VASP 6.6.1 calculations at the r2SCAN level were carried out for 9 point defects in crystals that contain copper, and the resulting gap between filled and empty levels and substitution energy are tabulated below.

```
crystal    crystal structure                             defect  gap between filled and empty levels (eV)  substitution energy (eV)
LaInCu2O4               C2/m         Sn-doped, cell of 32 atoms                                       0.0                      1.17
GaCuSiSe4                I-4         Cd-doped, cell of 35 atoms                                       0.0                      0.87
Cu3N               ReO3 type         Ag-doped, cell of 32 atoms                                       0.3                      0.80
InCuTe2                I-42d         Al-doped, cell of 32 atoms                                       0.6                     −0.17
InCuSe2                I-42d         As-doped, cell of 32 atoms                                       0.0                      1.07
GaCuO2                Pna2_1          S-doped, cell of 32 atoms                                       0.2                      1.73
Cu2WP2Cl2                  –  Ta-doped, sheet, cell of 28 atoms                                       0.4                     −1.16
CuIrGeS4                Imma         Si-doped, cell of 28 atoms                                       0.9                     −0.83
Cu2HgBr4               I-42m         Cd-doped, cell of 35 atoms                                       0.4                     −1.34
```

The gap between filled and empty levels is mostly smaller where the substitution energy is higher. This tendency is not followed by S-doped GaCuO2 and Cd-doped GaCuSiSe4. Although S-doped GaCuO2 has the higher substitution energy (1.73 eV against 0.87 eV), its gap between filled and empty levels is larger (0.2 eV against 0.0 eV).

For the defect energies, neutral defects and exchange of atoms with the pure elements are assumed.